Here are calculated band gaps for 12 crystals that contain indium. The calculations were done with PBEsol in SIESTA 5.4.2. Structure relaxation was done earlier with r2SCAN, and I kept those structures here. The mean atomic mass needs no calculation and follows directly from each formula.

| crystal | structure | band gap (eV) | mean atomic mass (u) |
|---|---|---|---|
| NbInO4 | C2/m | 3.48 | 45.3 |
| Al5InN6 | C2/m | 3.30 | 27.8 |
| LaInO3 | Pnma | 2.82 | 60.3 |
| YScAlInN4 | Pm | 1.37 | 41.5 |
| YScIn2N4 | Pm | 1.13 | 52.4 |
| InAlN2 | P-6m2 | 0.84 | 42.5 |
| Sc2GaInN4 | P4mm | 0.32 | 41.3 |
| In4SbP3 | Amm2 | 0.00 | 84.2 |
| LaInPt | P-62m | 0.00 | 149.6 |
| InAg6Sn | P4/mmm | 0.00 | 110.1 |
| In12CuAg2Au | Pmm2 | 0.00 | 115.9 |
| Cr2In | I4/mmm | 0.00 | 72.9 |

I see a general tendency for a higher mean atomic mass to go with a smaller band gap. One exception is LaInO3: its mean atomic mass is higher than that of Sc2GaInN4 (60.3 u against 41.3 u), yet its band gap is larger (2.82 eV against 0.32 eV).